The maximum atomic spin moment, substitution energy and distance to the site's neighbours shown here for 12 point defects in crystals that contain indium were obtained by calculation, with PBEsol as the method and the unnamed code as the program.

| crystal | crystal structure | defect | max. spin moment of an atom (μB) | substitution energy (eV) | mean distance to neighbours (Å) |
|---|---|---|---|---|---|
| BaInBO3F2 | P-62c | Be-doped, cell of 48 atoms | 0.10 | 3.37 | 1.531 |
| In2FeS4 | spinel | O-doped, cell of 28 atoms | 3.08 | -0.96 | 1.989 |
| In2O3 | Ia-3 | N-doped, cell of 40 atoms | 0.53 | 4.91 | 2.213 |
| InCuSe2 | I-42d | Co-doped, cell of 40 atoms | 1.75 | 1.43 | 2.336 |
| CuInS2 | I-42d | Nb-doped, cell of 32 atoms | 1.01 | 0.63 | 2.390 |
| MgIn4HgS8 | F-43m | Au-doped, cell of 56 atoms | 0.16 | 1.28 | 2.447 |
| InNi3 | Cu3Au type | Mn-doped, cell of 32 atoms | 2.84 | 0.14 | 2.508 |
| In2SeS2 | I4_1md | P-doped, cell of 40 atoms | 0.38 | 2.16 | 2.525 |
| In2Se3 | – | P-doped, sheet, cell of 30 atoms | 0.32 | 2.07 | 2.604 |
| In4Co7Au | P2/m | Al-doped, cell of 24 atoms | 1.89 | -1.37 | 2.702 |
| InBiS3 | – | Sn-doped, sheet, cell of 35 atoms | 0.16 | 0.72 | 2.731 |
| In2CoAu2 | P3m1 | Li-doped, cell of 30 atoms | 1.08 | -0.27 | 2.795 |

As a rule, though not a strict one, the crystals with a higher substitution energy are those with a smaller maximum atomic spin moment. N-doped In2O3 does not fit this tendency: its substitution energy is higher than that of Au-doped MgIn4HgS8 (4.91 eV against 1.28 eV), yet its maximum atomic spin moment is larger (0.53 μB against 0.16 μB). P-doped In2SeS2 and Sn-doped InBiS3 also fail to follow the pattern. The values 2.16 eV and 0.72 eV give P-doped In2SeS2 the higher substitution energy, but P-doped In2SeS2 reaches a maximum atomic spin moment of 0.38 μB, which is larger than the 0.16 μB of Sn-doped InBiS3.

Here the defects are neutral, and the energies refer to exchange of atoms with the pure elements.